**Surface energy, minimum direct gap and mean nearest-neighbour distance of films that contain nitrogen**

Using VASP 6.6.1, the surface energy, minimum direct gap and mean nearest-neighbour distance were calculated at the r2SCAN level for 17 films that contain nitrogen, and the values are summarised in the following table.

| crystal | crystal structure | film | surface energy (J/m²) | minimum direct gap (eV) | mean nearest-neighbour distance (Å) |
|---|---|---|---|---|---|
| KCSN(010) | Pbcm | 16.4 Å | 0.2 | 4.70 | 1.72 |
| Al2PN(010) | Cm | 15.6 Å | 1.0 | 2.97 | 1.99 |
| AlBN2(11-20) | P3m1 | 5.7 Å | 0.8 | 2.86 | 1.54 |
| MgCd2C3N6(010) | C2/m | 5.2 Å | 0.6 | 2.62 | 1.46 |
| Si3N4(0001) | P6_3/m | 7.3 Å | 3.1 | 2.37 | 1.67 |
| ScAlN2(11-20) | R3m | 8.2 Å | 1.6 | 2.25 | 1.91 |
| ScInN2(010) | Pmc2_1 | 18.3 Å | 1.4 | 1.95 | 2.10 |
| GaB2N3(100) | Imm2 | 4.1 Å | 2.0 | 1.54 | 1.55 |
| YSc2InN4(100) | I4/mmm | 4.6 Å | 1.0 | 1.50 | 2.19 |
| Mg3BN3(110) | P4/mmm | 8.7 Å | 0.8 | 1.29 | 1.74 |
| Sc4InN5(010) | Immm | 6.8 Å | 1.3 | 1.23 | 2.22 |
| YScInN3(100) | C2/m | 14.7 Å | 2.5 | 0.87 | 2.21 |
| Ge3N4(0001) | P6_3/m | 4.6 Å | 2.4 | 0.73 | 1.78 |
| NaTaN2(11-20) | R-3m | 4.7 Å | 2.3 | 0.72 | 2.13 |
| YN(001) | rock salt | 14.6 Å | 1.1 | 0.60 | 2.38 |
| YSc4N5(100) | C2/m | 13.9 Å | 3.1 | 0.58 | 2.16 |
| InN(110) | zinc blende | 16.1 Å | 1.5 | 0.39 | 2.14 |

Values of the minimum direct gap range from 0.39 eV for InN(110) to 4.70 eV for KCSN(010). Broadly speaking, the mean nearest-neighbour distance and the minimum direct gap move in opposite directions: where the former is larger, the latter is usually smaller. The comparison of Al2PN(010) with GaB2N3(100) runs counter to this trend. Although Al2PN(010) has the larger mean nearest-neighbour distance of the two (1.99 Å against 1.55 Å), its minimum direct gap is larger (2.97 eV against 1.54 eV). KCSN(010) and Mg3BN3(110) have almost the same mean nearest-neighbour distance (1.72 Å and 1.74 Å) but clearly different values of the minimum direct gap (4.70 eV and 1.29 eV). The mean minimum direct gap is 2.69 eV for the 3 crystals that contain aluminium and 1.51 eV for those that do not.